The table holds calculated band gap and mean nearest-neighbour distance for 8 crystals that contain nitrogen. All runs used HSE06 in VASP.

| crystal | structure | band gap (eV) | mean nearest-neighbour distance (Å) |
|---|---|---|---|
| SiCN2 | Pmn2_1 | 2.701 | 1.53 |
| ScB3N4 | P-43m | 4.236 | 1.69 |
| SiN | Pnnm | 2.664 | 1.74 |
| Al3B3SbP2N3 | P31m | 1.329 | 1.79 |
| ScAl3N4 | P3m1 | 4.328 | 1.91 |
| AlGa2N3 | P3m1 | 3.811 | 1.92 |
| ScN | zinc blende | 3.642 | 2.11 |
| ZrN | rock salt | 0.000 | 2.28 |

The band gap does not follow the mean nearest-neighbour distance in any clear way here. Of all entries, ScAl3N4 shows the largest band gap, 4.328 eV. At the other end is ZrN, with 0.000 eV.